Calculated electron affinity and band gap of films with (010) faces

For 11 films with (010) faces, the electron affinity and band gap were calculated with PBE using VASP 6.6.1, and the results are given below.

```
crystal              crystal structure                     film  electron affinity (eV)  band gap (eV)
Cs3RbNa2Au6Se6(010)                  –  11 Å, Na at the surface                    2.83           1.41
Zn3Te2S(010)                        Cm                    6.3 Å                    3.65           1.61
AlGaSbAs(010)                       Cm                    4.2 Å                    3.70           1.64
BiSeI(010)                        Pnma                    8.4 Å                    3.82           1.92
BeCd2Se2S(010)                    Imm2                   12.3 Å                    4.05           1.36
Si5SnC2(010)                        Cm                    3.6 Å                    4.13           0.88
Al3SbAsP(010)                     Imm2                    8.2 Å                    4.21           0.73
Cd3HgSe2S2(010)                     Cm                    6.5 Å                    4.25           1.56
Al2InP2N(010)                        –   12 Å, N at the surface                    4.27           0.54
Ga2In3As2P3(010)                    Cm                    6.2 Å                    4.55           0.56
InSbTe3(010)                        Cc                   16.3 Å                    4.59           0.67
```

The band gap and the electron affinity tend to move in opposite directions: a larger band gap usually goes with a smaller electron affinity. Compare BiSeI(010) and Cs3RbNa2Au6Se6(010): the band gap is 1.92 eV for BiSeI(010) and 1.41 eV for Cs3RbNa2Au6Se6(010), while the electron affinity is 3.82 eV and 2.83 eV. So the crystal with the larger band gap here has the larger electron affinity. The electron affinity is largest for InSbTe3(010) (4.59 eV) and smallest for Cs3RbNa2Au6Se6(010) (2.83 eV).